### Table of minimum direct gap, electron affinity and ionisation energy: films that contain oxygen

The table lists minimum direct gap, electron affinity and ionisation energy for 12 films that contain oxygen. All values were calculated with PBE+D3 in GPAW 26.7.0. The crystal structures were relaxed beforehand with PBE.

```
crystal,crystal structure,film,minimum direct gap (eV),electron affinity (eV),ionisation energy (eV)
AlGaO3(0001),R-3,17.9 Å,3.505,3.1,6.624
Si2SO3(001),–,"7 Å, S at the surface",2.899,4.2,7.058
Ge2N2O(010),Cmc2_1,11.7 Å,1.732,4.9,6.620
SiO2(100),rutile,10.6 Å,4.611,4.0,8.567
ZnSnO3(100),C2/m,10.4 Å,1.665,5.1,6.749
Ga2O3(100),C2/m,18.2 Å,1.996,5.0,7.035
ZnBe3O4(010),Amm2,17.0 Å,2.649,4.0,6.461
Si2SeO3(001),–,"7 Å, Se at the surface",2.446,4.0,6.440
BAsO4(100),I-4,4.6 Å,2.768,3.3,6.027
In2O3(0001),R-3c,9.8 Å,1.339,5.1,6.422
MgO(110),rock salt,9.0 Å,2.046,2.6,4.678
Al2O3(0001),R-3c,13.1 Å,4.757,1.8,6.510
```

4.757 eV for Al2O3(0001) is the largest minimum direct gap listed. The smallest is 1.339 eV, for In2O3(0001). As a rule, where the minimum direct gap is larger, the electron affinity is smaller. The tendency does not always hold. For Si2SO3(001), the minimum direct gap is larger than for MgO(110) (2.899 eV against 2.046 eV), and still its electron affinity is larger (4.2 eV against 2.6 eV). Also against the tendency: SiO2(100) has a larger minimum direct gap than BAsO4(100) (4.611 eV and 2.768 eV), while its electron affinity is larger (4.0 eV and 3.3 eV).